Calculated density of states near the Fermi level, maximum atomic spin moment and degree of spin polarisation near the Fermi level of crystals that contain iron

The table lists the density of states near the Fermi level, maximum atomic spin moment and degree of spin polarisation near the Fermi level of 9 crystals that contain iron, calculated with LDA (VWN) in FLEUR MaX-R8.1. Structures: relaxed with PBE before the calculations reported here.

```
crystal	structure	DOS within 0.2 eV of the Fermi level (states/eV per atom)	max. spin moment of an atom (μB)	degree of spin polarisation (%)
Fe7Ni	C2/m	1.03	2.45	0.5
FeRu	Cmmm	1.41	2.57	3.4
FeRu	CsCl type	1.43	2.45	21.5
Fe2NiRu	P4/mmm	1.83	2.54	24.8
MnFe2Co	C2/m	1.21	2.42	33.4
FeNi	R-3m	0.96	2.48	53.0
CdFeCo2	Heusler	0.96	2.74	57.5
FeCo	CsCl type	0.81	2.73	59.9
FeNi3Pd3Pt	P-4m2	1.33	3.12	63.9
```

FeNi3Pd3Pt has the largest maximum atomic spin moment in the table, 3.12 μB. MnFe2Co has the smallest maximum atomic spin moment, 2.42 μB. As a tendency, the degree of spin polarisation near the Fermi level is higher where the maximum atomic spin moment is larger. FeRu (Cmmm) and MnFe2Co go against it. Although the maximum atomic spin moment of FeRu (Cmmm) (2.57 μB) is larger than that of MnFe2Co (2.42 μB), its degree of spin polarisation near the Fermi level (3.4 %) is lower than the 33.4 % of MnFe2Co.